This entry records formation energy and mean nearest-neighbour distance of 13 crystals of space group Amm2. The values were calculated with PBE, using VASP.

| crystal | formation energy (eV/atom) | mean nearest-neighbour distance (Å) |
|---|---|---|
| Mg5Al3 | 0.0110 | 2.9990 |
| Sc3ZrHf2FeTe2 | -0.5627 | 2.8094 |
| TaW | -0.0649 | 2.7610 |
| La2Al4Cu3Ag3 | -0.3497 | 2.7243 |
| ZrHfRe2Si2 | -0.7760 | 2.5921 |
| GaInAs2 | -0.2783 | 2.5448 |
| ZrSi3Ge4 | 0.2291 | 2.4594 |
| Cd3NiS4 | -0.4429 | 2.4134 |
| Ga4AsP3 | -0.3970 | 2.3949 |
| Ba2CaSn3O9 | -2.1357 | 2.2119 |
| Hf3MoN2 | -1.0206 | 2.1511 |
| CsScHf2O6 | -3.0617 | 2.1126 |
| LaNbGe2O6 | -2.2018 | 1.9358 |

At the top of the range in mean nearest-neighbour distance stood Mg5Al3 with 2.9990 Å, and at the bottom LaNbGe2O6 with 1.9358 Å. Where the formation energy was higher, the mean nearest-neighbour distance was mostly larger too. Against this tendency, ZrSi3Ge4 had a higher formation energy than Sc3ZrHf2FeTe2 (0.2291 eV/atom and -0.5627 eV/atom) but a smaller mean nearest-neighbour distance (2.4594 Å and 2.8094 Å).